The table listed the density and volume per atom of 8 crystals of space group C2/m that contain iron, calculated with PET-OMat-S in UPET 0.3.1.

```
crystal    density (g/cm³)  volume per atom (Å³)
Be5Al4Fe2             3.54                11.295
TaFeO4                6.32                13.163
Fe2SeS                6.75                13.705
FeCo2Se4              6.88                16.892
Fe4Ni                 8.08                11.598
Fe6Ru                 8.62                11.997
FeNi3                 9.16                10.507
Fe3Ni2Pt             10.93                12.152
```

Between the density and the volume per atom, the table revealed no consistent tendency. Densities were computed from the mean atomic mass in u and the volume per atom in Å³: the first was divided by the second, and the quotient was multiplied by 1.6605 to give g/cm³.